Calculated band gap, surface energy and ionisation energy of films that contain scandium

The table lists the band gap, surface energy and ionisation energy of 9 films that contain scandium, all calculated with PBEsol in SIESTA.

| crystal | crystal structure | film | band gap (eV) | surface energy (J/m²) | ionisation energy (eV) |
|---|---|---|---|---|---|
| ScGaO3(10-10) | P6_3/mmc | 5.7 Å | 1.38 | 0.98 | 5.635 |
| ScAlN2(110) | P4/mmm | 17.2 Å | 0.98 | 1.26 | 3.555 |
| YScIn2N4(010) | C2/m | 6.7 Å | 0.31 | 2.11 | 3.865 |
| ScN(110) | rock salt | 9.6 Å | 0.32 | 3.00 | 3.006 |
| ScCoTe(110) | half-Heusler | 4.2 Å | 0.28 | 1.42 | 3.089 |
| Sc2O3(10-11) | R-3c | 4.4 Å | 2.99 | 1.55 | 4.784 |
| ScGaN2(11-20) | P3m1 | 5.0 Å | 1.60 | 1.65 | 4.224 |
| ScZnInO4(11-20) | R3m | 6.8 Å | 1.91 | 1.23 | 5.396 |
| LaScO3(001) | Pnma | 5.6 Å | 3.45 | 1.32 | 5.486 |

At the top of the range in ionisation energy stands ScGaO3(10-10) with 5.635 eV. At the bottom stands ScN(110) with 3.006 eV. Crystals with a higher ionisation energy tend to have a larger band gap as well. One exception involves ScGaO3(10-10) and Sc2O3(10-11). Although ScGaO3(10-10) has the higher ionisation energy, with 5.635 eV against 4.784 eV, its band gap of 1.38 eV is smaller than that of Sc2O3(10-11), 2.99 eV. A mean ionisation energy of 5.325 eV characterizes the 4 crystals that contain oxygen, while the remaining crystals average 3.548 eV. For ScZnInO4(11-20) the ionisation energy is 5.396 eV and for LaScO3(001) it is 5.486 eV, almost the same, but the band gap reaches 1.91 eV and 3.45 eV respectively.